Using CP2K, the Fermi velocity, net spin moment per atom and degree of spin polarisation near the Fermi level of 6 crystals of space group R3m were calculated with PBE. The results are tabulated below. Before these calculations, the structures were relaxed with PBEsol.

```
crystal  mean Fermi velocity (×10⁵ m/s)  net moment per atom (μB)  degree of spin polarisation (%)
CoCu2Ag                            4.59                      0.44                            51.97
NbCrCN                             4.48                      0.48                            32.69
CrCdTe2                            3.54                      1.00                           100.00
HfVSiC                             3.12                      0.12                             0.18
NbCrSiC                            3.00                      0.42                             4.51
NaTiBrN                            1.84                      0.24                            51.48
```

Where the degree of spin polarisation near the Fermi level is higher, the net spin moment per atom is usually larger too. Not all crystals follow this pattern. For CoCu2Ag, the degree of spin polarisation near the Fermi level is 51.97 % and thus higher than the 32.69 % of NbCrCN, while the net spin moment per atom of CoCu2Ag (0.44 μB) is smaller than that of NbCrCN (0.48 μB).